# Maximum zone-centre phonon frequency without LO shift and mean nearest-neighbour distance for a set of crystals that contain magnesium

Consider 6 crystals that contain magnesium. For each of them, maximum zone-centre phonon frequency without LO shift and mean nearest-neighbour distance were calculated with AM05, using Quantum ESPRESSO, and the results are collected in the table.

```
crystal             max. phonon at Γ, no LO shift (cm⁻¹)  mean nearest-neighbour distance (Å)
MgS (wurtzite)                                       332                                2.452
MgRh (CsCl type)                                     288                                2.676
MgTl (CsCl type)                                     153                                3.138
Mg3In (Cu3Au type)                                   246                                3.161
YMg (CsCl type)                                      229                                3.268
LaMg (CsCl type)                                     204                                3.397
```

Reading down the column, LaMg has the largest mean nearest-neighbour distance, 3.397 Å, and MgS the smallest, 2.452 Å. As a rule, though not without exceptions, a higher maximum zone-centre phonon frequency without LO shift goes with a smaller mean nearest-neighbour distance in this table. Compare YMg with MgTl. With 229 cm⁻¹ against 153 cm⁻¹, YMg has the higher maximum zone-centre phonon frequency without LO shift, and still its mean nearest-neighbour distance is larger: 3.268 Å against 3.138 Å.